For 7 crystals that contain cobalt I ran PET-MAD-S 1.6 calculations in UPET. The table shows the resulting maximum zone-centre phonon frequency without LO shift and mean nearest-neighbour distance.

```
crystal            max. phonon at Γ, no LO shift (cm⁻¹)  mean nearest-neighbour distance (Å)
KIn9Co2 (P6/mmm)                                 263.42                                2.782
GaCo (CsCl type)                                 244.07                                2.458
CoGe (P2_13)                                     293.90                                2.347
ZrTaCo4Si4 (Cmmm)                                550.67                                2.340
CoNiSi4 (P4/mmm)                                 401.55                                2.301
Co2IN (P-4m2)                                    558.19                                2.038
LiCoO2 (R-3m)                                    600.87                                1.960
```

Crystals with a larger mean nearest-neighbour distance mostly have a lower maximum zone-centre phonon frequency without LO shift, though not in every case. It doesn't hold for every pair. For KIn9Co2 I get a mean nearest-neighbour distance of 2.782 Å and a maximum zone-centre phonon frequency without LO shift of 263.42 cm⁻¹, for GaCo a mean nearest-neighbour distance of 2.458 Å and a maximum zone-centre phonon frequency without LO shift of 244.07 cm⁻¹, so KIn9Co2 has the larger mean nearest-neighbour distance but its maximum zone-centre phonon frequency without LO shift is higher. CoGe and ZrTaCo4Si4 are a good example that a similar mean nearest-neighbour distance doesn't mean a similar maximum zone-centre phonon frequency without LO shift. The mean nearest-neighbour distance values are 2.347 Å and 2.340 Å, the maximum zone-centre phonon frequency without LO shift values 293.90 cm⁻¹ and 550.67 cm⁻¹.